# Table of surface energy and mean nearest-neighbour distance, films that contain nitrogen

For 13 films that contain nitrogen, the surface energy and mean nearest-neighbour distance were calculated with PET-MAD-S 1.6 using UPET 0.3.1. The results are collected in the following table.

| crystal | crystal structure | film | surface energy (J/m²) | mean nearest-neighbour distance (Å) |
|---|---|---|---|---|
| TaNbCN(010) | Cm | 7.5 Å | 3.288 | 2.1362 |
| Nb2VN3(100) | Pmn2_1 | 4.4 Å | 3.200 | 2.0431 |
| Ta2N(10-11) | P-31m | 10.0 Å | 3.150 | 2.0918 |
| ScTaN2(11-20) | P6_3/mmc | 6.1 Å | 3.030 | 2.0833 |
| HfTiN(010) | Cmmm | 14.9 Å | 2.720 | 2.1292 |
| Ti4CN(100) | Cmmm | 14.1 Å | 2.688 | 2.0725 |
| TiMoN2(11-20) | P-6m2 | 5.8 Å | 2.358 | 2.0139 |
| WMoN2(11-20) | P-6m2 | 4.3 Å | 2.342 | 2.0643 |
| Zr2HfCN2(010) | Imm2 | 4.6 Å | 1.792 | 2.2311 |
| ZrMoN2(11-20) | P-6m2 | 8.9 Å | 1.730 | 2.1121 |
| SrZn2N2(11-20) | P-3m1 | 7.1 Å | 1.188 | 2.1238 |
| Ca2WN2(010) | C2/m | 7.8 Å | 0.997 | 2.1025 |
| WN(10-10) | wurtzite | 5.1 Å | 0.664 | 1.9031 |

Comparing the mean nearest-neighbour distance with the surface energy across the table reveals no clear pattern. The surface energy ranges from 0.664 J/m² for WN(10-10) to 3.288 J/m² for TaNbCN(010).